For 9 crystals of four elements, the effective electron mass and volume per atom were calculated with PBEsol. The calculations were run in GPAW 26.7.0, and the results are collected in the table below.

| crystal | structure | electron mass (mₑ) | volume per atom (Å³) |
|---|---|---|---|
| K2VAgTe4 | Fddd | 1.192 | 32.6 |
| Rb2CuBiCl6 | P-3m1 | 0.621 | 27.9 |
| CsCSN | Pnma | 0.883 | 25.5 |
| Ba2CaWS6 | I4/m | 0.385 | 24.3 |
| Na2SrGeS4 | I-42m | 0.517 | 23.6 |
| GaBSbAs | R3m | 0.295 | 20.4 |
| Ga2Cu2SeS3 | C2 | 0.094 | 19.3 |
| HfZn4SiO8 | I-4 | 0.329 | 12.4 |
| AlInCu2O4 | C2/m | 0.511 | 11.8 |

Where the effective electron mass is larger, the volume per atom is mostly larger too. The tendency does not hold for AlInCu2O4 and GaBSbAs. Of the two, AlInCu2O4 has the larger effective electron mass, at 0.511 mₑ compared with 0.295 mₑ. Its volume per atom, however, is smaller: 11.8 Å³ compared with 20.4 Å³. The effective electron mass ranges from 0.094 mₑ for Ga2Cu2SeS3 to 1.192 mₑ for K2VAgTe4. With effective electron masses of 0.517 mₑ and 0.511 mₑ, Na2SrGeS4 and AlInCu2O4 are close in effective electron mass. In volume per atom they are far apart, at 23.6 Å³ and 11.8 Å³.